## Band gap, effective electron mass and mean nearest-neighbour distance of crystals of space group C2

Calculated values only: band gap, effective electron mass and mean nearest-neighbour distance of 19 crystals of space group C2, obtained with VASP at the r2SCAN level.

```
crystal         band gap (eV)  electron mass (mₑ)  mean nearest-neighbour distance (Å)
Al2Ga3In4BSb10            0.3               0.032                               2.6209
In2Ag2TeSe3               0.4               0.059                               2.6478
AlGaInSbAs2               0.5               0.053                               2.5414
Al2In4Sb3As3              0.6               0.046                               2.5889
Cd2Si2SbAs3               0.7               0.073                               2.4642
ZnHgPbS3                  0.8               0.490                               2.4864
Cd2AsP3                   0.9               0.293                               2.3575
Y2Sc4AlIn3N10             1.6               0.611                               2.2201
AlGa3Ag4S8                1.8               0.196                               2.3439
Sn4TeSeS6                 1.9               0.351                               2.4528
Zr3Ge3N8                  2.0               0.697                               1.8903
ScAl2In3N6                2.2               0.214                               2.1427
NaLi4ReO6                 2.6               1.935                               1.9714
Lu2Y2S5O                  2.7               0.850                               2.4762
Cs2GePbO4                 2.8               1.212                               2.1625
Rb3NaH4                   3.3               0.528                               2.7325
Ta3NbGa4O16               3.8               1.142                               1.9277
LaY3Ta2Nb2O16             4.2               3.299                               1.9635
Si3SnO8                   4.3               0.719                               1.6440
```

Of all entries, Rb3NaH4 has the largest mean nearest-neighbour distance (2.7325 Å) and Si3SnO8 the smallest (1.6440 Å). Sorting by effective electron mass puts the crystals roughly, but not strictly, in order of falling mean nearest-neighbour distance. Lu2Y2S5O and ScAl2In3N6 go against this: Lu2Y2S5O has the larger effective electron mass (0.850 mₑ against 0.214 mₑ), yet its mean nearest-neighbour distance is larger, 2.4762 Å against 2.1427 Å. Compare Rb3NaH4 with Cd2Si2SbAs3 as well. The effective electron mass of Rb3NaH4 is larger (0.528 mₑ vs 0.073 mₑ), while the mean nearest-neighbour distance of Rb3NaH4 is larger (2.7325 Å vs 2.4642 Å).